## Results for crystals that contain copper: minimum direct gaps

For 6 crystals that contain copper, the minimum direct gaps were calculated with HSEsol using the unnamed code, and the table gives the results. Structures come from a prior relaxation with PBE+D3(BJ). Unlike the other columns, the mean atomic mass follows directly from the formula.

```json
[
  {"crystal": "LuCuCl2F2", "structure": "P4mm", "minimum direct gap (eV)": 3.698, "mean atomic mass (u)": 58},
  {"crystal": "InCuCl4", "structure": "P2/m", "minimum direct gap (eV)": 2.042, "mean atomic mass (u)": 53},
  {"crystal": "YCuCl4", "structure": "P2/m", "minimum direct gap (eV)": 2.881, "mean atomic mass (u)": 49},
  {"crystal": "GaCuCl4", "structure": "P2/m", "minimum direct gap (eV)": 2.263, "mean atomic mass (u)": 46},
  {"crystal": "ScCuCl4", "structure": "P2/m", "minimum direct gap (eV)": 2.046, "mean atomic mass (u)": 42},
  {"crystal": "AlCuCl4", "structure": "P2/m", "minimum direct gap (eV)": 3.601, "mean atomic mass (u)": 39}
]
```

The largest minimum direct gap in the table belongs to LuCuCl2F2, at 3.698 eV, and the smallest to InCuCl4, at 2.042 eV. No clear link between the mean atomic mass and the minimum direct gap appears in these data.